**Computed densities of states near the Fermi level for crystals that contain antimony**

The densities of states near the Fermi level of the 13 crystals that contain antimony in the following table are calculated values, obtained with PBE as implemented in Quantum ESPRESSO. Each structure entered these calculations after a prior relaxation with PBEsol. The mean atomic mass needs no calculation of the crystal and is obtained from the formula alone.

```
crystal,structure,DOS within 0.2 eV of the Fermi level (states/eV per atom),mean atomic mass (u)
Au3Sn2Sb4,P-3m1,0.388,146.15
LaSb,rock salt,0.144,130.34
La2CuPdSb4,P-4m2,0.435,116.85
Bi4SbIO4,C2/m,0.080,114.86
InNi2AuSb,P3m1,0.399,110.19
HfTiCuSb3,Pmm2,0.647,109.20
InNiSb2,P-4m2,0.450,104.26
LaScSb,I4/mmm,1.475,101.88
BaNi2SbAs,I4mm,0.701,90.28
AlSb,Cmcm,0.323,74.37
Zn3GaNi3Sb,Amm2,0.414,70.46
TlGe2SbN4,I-4,0.433,65.93
B2SbN,R3m,0.206,39.35
```

Within this set, knowing the mean atomic mass of a crystal says little about its density of states near the Fermi level. Of all the crystals in the table, LaScSb shows the highest density of states near the Fermi level (1.475 states/eV per atom) and Bi4SbIO4 the lowest (0.080 states/eV per atom).